For 9 crystals that contain carbon, the minimum direct gaps below were calculated with PBEsol in Elk. The mean atomic mass is not a calculated result but follows from the formula.

\begin{tabular}{lrrr}
\hline
crystal & structure & mean atomic mass (u) & minimum direct gap (eV) \\
\hline
HfSiC2 & R3m & 57.6 & 1.20 \\
TiC & zinc blende & 29.9 & 0.35 \\
TiSiC2 & P6\_3mc & 25.0 & 0.99 \\
ZrSi2C3 & P6\_3mc & 30.6 & 0.59 \\
SiC & P3m1 & 20.0 & 2.76 \\
SiC & zinc blende & 20.0 & 4.45 \\
SiC & wurtzite & 20.0 & 3.86 \\
Li2CN2 & I4/mmm & 10.8 & 3.64 \\
SiC3 & P-4m2 & 16.0 & 1.64 \\
\hline
\end{tabular}

Minimum direct gap and mean atomic mass mostly move in opposite directions here. HfSiC2 runs against this: its minimum direct gap is larger than that of TiC (1.20 eV against 0.35 eV), but its mean atomic mass is higher (57.6 u against 29.9 u). The minimum direct gap is largest for SiC (zinc blende) (4.45 eV) and smallest for TiC (0.35 eV).